The following values are calculated, not measured: elastic constant C11 and volume per atom for 8 crystals that contain strontium, obtained with PET-MAD-S 1.6 in UPET.

```
crystal    structure  C11 (GPa)  volume per atom (Å³)
Sr2ZrHfO6     P4/mmm     287.69                  14.1
SrMg2N2        P-3m1     191.22                  14.4
SrLaCd4        F-43m      96.85                  26.3
SrZnAu5        I-4m2      79.53                  19.8
SrCl2       fluorite      74.93                  28.4
SrLa2In      Heusler      32.29                  33.3
SrHgCl3          R3c      30.91                  31.5
Sr2LaIn      Heusler       5.90                  36.2
```

On the whole, the volume per atom runs against the elastic constant C11: where the elastic constant C11 is higher, the volume per atom is usually smaller. One departure from the trend: SrLaCd4 has a higher elastic constant C11 than SrZnAu5 (96.85 GPa versus 79.53 GPa), while its volume per atom is larger (26.3 Å³ versus 19.8 Å³). The highest elastic constant C11 in the table belongs to Sr2ZrHfO6 (287.69 GPa), and the lowest to Sr2LaIn (5.90 GPa). The 3 crystals that contain lanthanum have a mean elastic constant C11 of 45.01 GPa, against 132.86 GPa for the others.